## Calculated maximum shift of a host atom and outward shift of the neighbours of point defects in crystals that contain sulfur

For 11 point defects in crystals that contain sulfur, the maximum shift of a host atom and outward shift of the neighbours were calculated with SevenNet-0+D3(BJ), using SevenNet. The results are given in the table below.

| crystal | crystal structure | defect | max. shift of a host atom (Å) | mean outward shift of neighbours (Å) |
|---|---|---|---|---|
| Ga2In2SeS3 | P3m1 | Ga-on-In antisite (next to 1 In and 3 Se), +1.5% biaxial strain in the (0001) plane, cell of 32 atoms | 0.16 | −0.139 |
| AlGa3S6 | Cm | Ga vacancy (site 3 of 3), cell of 29 atoms | 0.81 | −0.108 |
| Bi2Sb2Se3S3 | R3m | Se vacancy (site 2 of 3), cell of 29 atoms | 0.24 | −0.101 |
| MoSeS | P-6m2 | Se vacancy, cell of 23 atoms | 0.09 | −0.054 |
| TiSnSeS3 | P3m1 | S-on-Se antisite, cell of 24 atoms | 0.05 | −0.041 |
| SnS2 | P6_3mc | Sn vacancy, cell of 23 atoms | 1.10 | 0.013 |
| Mo2TeSe2S | P3m1 | Te-on-Se antisite (site 1 of 2), cell of 24 atoms | 0.07 | 0.068 |
| WMo3S8 | Pmm2 | S-on-Mo antisite (site 3 of 3), cell of 24 atoms | 0.15 | 0.073 |
| BiSbS3 | Cm | Sb vacancy (5-fold site), cell of 29 atoms | 0.83 | 0.123 |
| BiSCl | Pnma | Cl-on-S antisite, cell of 24 atoms | 0.30 | 0.134 |
| ZnCdSeS | R3m | Cd-on-Zn antisite, cell of 28 atoms | 0.16 | 0.159 |

No consistent pattern links the maximum shift of a host atom to the outward shift of the neighbours here.